Computed surface energy and mean nearest-neighbour distance for a set of films with (100) faces

Listed below are 15 films with (100) faces with their surface energy and mean nearest-neighbour distance, as obtained from PET-OMAD-S calculations in UPET.

<table>
<tr><th>crystal</th><th>crystal structure</th><th>film</th><th>surface energy (J/m²)</th><th>mean nearest-neighbour distance (Å)</th></tr>
<tr><td>NbW2(100)</td><td>I4/mmm</td><td>6.4 Å</td><td>3.6</td><td>2.615</td></tr>
<tr><td>NbW(100)</td><td>Cmmm</td><td>9.7 Å</td><td>3.3</td><td>2.694</td></tr>
<tr><td>ZrHfN(100)</td><td>Pmn2_1</td><td>4.9 Å</td><td>2.3</td><td>2.089</td></tr>
<tr><td>TiTaSi3Ge(100)</td><td>C2</td><td>6.4 Å</td><td>2.1</td><td>2.550</td></tr>
<tr><td>GaAlN2(100)</td><td>Pca2_1</td><td>13.7 Å</td><td>2.0</td><td>1.865</td></tr>
<tr><td>Al2Cu(100)</td><td>I4/mcm</td><td>9.0 Å</td><td>1.5</td><td>2.480</td></tr>
<tr><td>LiZr(100)</td><td>P4/nmm</td><td>9.0 Å</td><td>1.2</td><td>2.927</td></tr>
<tr><td>RuTeSe(100)</td><td>Pmn2_1</td><td>7.9 Å</td><td>1.2</td><td>2.423</td></tr>
<tr><td>ZnAl4Cu(100)</td><td>I422</td><td>6.1 Å</td><td>1.1</td><td>2.502</td></tr>
<tr><td>PdPtGe2(100)</td><td>Pmn2_1</td><td>3.6 Å</td><td>1.0</td><td>2.482</td></tr>
<tr><td>Ag3Sn(100)</td><td>Pmmn</td><td>9.6 Å</td><td>0.8</td><td>2.908</td></tr>
<tr><td>Al2Ga(100)</td><td>C2/m</td><td>7.0 Å</td><td>0.7</td><td>2.831</td></tr>
<tr><td>Al3Sb2P(100)</td><td>I-4m2</td><td>8.5 Å</td><td>0.7</td><td>2.503</td></tr>
<tr><td>LiC(100)</td><td>Immm</td><td>10.9 Å</td><td>0.6</td><td>1.709</td></tr>
<tr><td>SiO2(100)</td><td>P4_12_12</td><td>7.6 Å</td><td>0.5</td><td>1.623</td></tr>
</table>

From these values, no systematic dependence of the mean nearest-neighbour distance on the surface energy can be identified. The highest surface energy in the table is found for NbW2(100) (3.6 J/m²), the lowest for SiO2(100) (0.5 J/m²).